Young's modulus and transverse speed of sound in a set of crystals that contain manganese

Using MACE with MACE-MPA-0, the Young's modulus and transverse speed of sound of 13 crystals that contain manganese were calculated, and they are listed in the following table.

```
crystal,Young's modulus (GPa),transverse speed of sound (km/s)
MnFe3B4 (Pm),391,4.792
MnAsPO6 (P312),187,4.000
MnGeO3 (R3c),191,3.662
Mn2CoNiP2 (Pmn2_1),220,3.576
Mn2GaCo4Si (R-3m),257,3.541
MnFe2Ni9 (Cmmm),260,3.437
TiMn3O6 (R3),144,3.391
MnSnO3 (R3c),177,3.356
MnCo2Ni4Pt (I4/mmm),264,3.131
MnCoSb (I-4m2),152,2.763
Mn3Al5Ag2 (P4/mmm),113,2.683
Mn4Bi3As (P-6m2),70,1.737
MnAgPtPb (F-43m),29,0.892
```

The transverse speed of sound and the Young's modulus tend to rise together: a higher transverse speed of sound usually goes with a higher Young's modulus. The tendency does not hold for MnAsPO6 and MnCo2Ni4Pt. Although the transverse speed of sound of MnAsPO6 is higher (4.000 km/s against 3.131 km/s), its Young's modulus is lower (187 GPa against 264 GPa).

Likewise, MnGeO3 has a higher transverse speed of sound than MnFe2Ni9 (3.662 km/s and 3.437 km/s), while its Young's modulus is lower, with 191 GPa compared with 260 GPa. Among these crystals, the Young's modulus is highest for MnFe3B4 (391 GPa) and lowest for MnAgPtPb (29 GPa).